**Table of band gaps for crystals that contain indium**

This log entry collects the band gaps of 7 crystals that contain indium, calculated at the MS-PBEl level in VASP. For the structures, a prior HSE06 relaxation was used. The mean atomic mass follows from the formula alone and is not an output of the runs.

| crystal | mean atomic mass (u) | band gap (eV) |
|---|---|---|
| La2InFeO6 (R-3) | 54.45 | 0.0 |
| InCuTe2 (I-42d) | 108.39 | 0.2 |
| AlGaInSb3 (Cm) | 96.13 | 0.5 |
| La2TiInO6 (R-3) | 53.65 | 0.7 |
| La2ScInO6 (P2_1/c) | 53.36 | 4.0 |
| La2AlInO6 (R-3) | 51.56 | 4.7 |
| La2ScInO6 (R-3) | 53.36 | 4.7 |

Crystals with a larger band gap tend to have a lower mean atomic mass, though not in every case. An exception is InCuTe2 against La2InFeO6. Its band gap is larger (0.2 eV against 0.0 eV), yet its mean atomic mass is higher (108.39 u against 54.45 u).